Below we give the band gap, ionisation energy and electron affinity for 7 films that contain oxygen, as calculated with rev-vdW-DF2 in VASP. We relax all crystal structures with PBEsol before these calculations.

| crystal | crystal structure | film | band gap (eV) | ionisation energy (eV) | electron affinity (eV) |
|---|---|---|---|---|---|
| Al2O3(0001) | R-3c | 6.5 Å | 4.993 | 7.35 | 2.36 |
| WPbO4(001) | I4_1/a | 14.9 Å | 3.025 | 7.28 | 4.26 |
| Ga2O3(0001) | R-3c | 13.5 Å | 2.807 | 7.16 | 4.35 |
| HfTiO4(001) | C2/m | 14.5 Å | 2.918 | 7.10 | 4.18 |
| LuGaO3(001) | C2/m | 17.9 Å | 1.653 | 6.58 | 4.93 |
| MgZnO2(10-10) | R-3m | 5.2 Å | 0.601 | 4.24 | 3.63 |
| SrCaPdO3(001) | – | 13 Å, Ca at the surface | 0.491 | 3.89 | 3.40 |

A larger band gap mostly goes with a higher ionisation energy in this set. One exception is HfTiO4(001): its band gap is larger than that of Ga2O3(0001) (2.918 eV against 2.807 eV), yet its ionisation energy is lower (7.10 eV against 7.16 eV). Of all entries, Al2O3(0001) shows the largest band gap, at 4.993 eV, while SrCaPdO3(001) shows the smallest band gap, at 0.491 eV.